Minimum direct gap and mean nearest-neighbour distance for a set of films with (010) faces

The following 17 films with (010) faces are listed with their minimum direct gap and mean nearest-neighbour distance, as calculated with r2SCAN in the unnamed program.

| crystal | crystal structure | film | minimum direct gap (eV) | mean nearest-neighbour distance (Å) |
|---|---|---|---|---|
| BaMgF4(010) | Cmc2_1 | 14.6 Å | 7.609 | 2.073 |
| KClO3(010) | P2_1/m | 16.8 Å | 5.682 | 1.741 |
| BaZnF4(010) | Cmc2_1 | 14.6 Å | 5.430 | 2.099 |
| HfO2(010) | Pnma | 8.2 Å | 4.530 | 2.071 |
| LaTaO4(010) | C2/c | 17.1 Å | 4.401 | 1.964 |
| TiZnO3(010) | Pna2_1 | 5.1 Å | 3.417 | 1.849 |
| NbAlO4(010) | Pbcn | 11.3 Å | 3.227 | 1.831 |
| BaSrZn2S2O2(010) | Amm2 | 9.6 Å | 2.444 | 2.200 |
| Mg2SnS3(010) | Immm | 11.0 Å | 2.312 | 2.577 |
| YS2(010) | C2/m | 8.5 Å | 2.164 | 2.471 |
| K4HfCS6(010) | Imm2 | 11.3 Å | 2.120 | 2.379 |
| Lu2Se3(010) | Immm | 8.3 Å | 2.007 | 2.730 |
| Al4GaAs5(010) | Cm | 8.0 Å | 1.734 | 2.430 |
| Sc2Ge2Te4Se(010) | Cm | 8.6 Å | 1.366 | 2.705 |
| Ba3P4(010) | Fdd2 | 4.6 Å | 1.341 | 2.629 |
| YSc2N3(010) | C2/m | 9.9 Å | 1.171 | 2.144 |
| Y2Sc3In5N10(010) | – | 8 Å, Y at the surface | 0.159 | 2.215 |

The largest mean nearest-neighbour distance in the table belongs to Lu2Se3(010) (2.730 Å), the smallest to KClO3(010) (1.741 Å). The mean nearest-neighbour distance and the minimum direct gap broadly move in opposite directions: where the mean nearest-neighbour distance is larger, the minimum direct gap is mostly smaller. The trend does not hold everywhere. Compared with YSc2N3(010), Mg2SnS3(010) has a larger mean nearest-neighbour distance (2.577 Å against 2.144 Å), but its minimum direct gap is larger (2.312 eV against 1.171 eV).